Computed values for crystals that contain platinum: formation energy and maximum atomic spin moment

Calculated with PBE in VASP, the formation energy and maximum atomic spin moment of 11 crystals that contain platinum are set out below. The mean atomic mass requires no calculation, being determined by the formula.

```
crystal,structure,formation energy (eV/atom),mean atomic mass (u),max. spin moment of an atom (μB)
CrPtO2,C2/m,-1.354,70,2.7
FeNi3Pt4,P4mm,-0.104,127,3.1
Fe3CoNi4Pt4,Pmm2,-0.150,103,3.1
CrCd2NiPt2,R3m,0.204,121,3.4
Fe7Co5Pt2,Cmmm,-0.044,77,2.9
Ni2PdPt,I4/mmm,-0.042,105,0.8
Fe3Co2Pt,P-3m1,-0.046,80,2.8
FeNi9PdPt,P4mm,-0.046,74,2.9
Fe4NiPtB6,Amm2,-0.248,45,0.9
LaGd3Pt4Bi4,P-43m,-1.021,186,6.8
Fe21Pt2C6,Fm-3m,0.030,56,2.7
```

The values of maximum atomic spin moment span the interval between Ni2PdPt, with 0.8 μB, and LaGd3Pt4Bi4, with 6.8 μB. There is a general tendency for a higher mean atomic mass to be accompanied by a larger maximum atomic spin moment. One departure from the tendency involves Ni2PdPt and FeNi9PdPt. Although Ni2PdPt has the higher mean atomic mass of the two, at 105 u against 74 u, its maximum atomic spin moment of 0.8 μB is smaller than the 2.9 μB of FeNi9PdPt. The calculations do not indicate whether all the crystals can be prepared, and some have so far existed only on paper.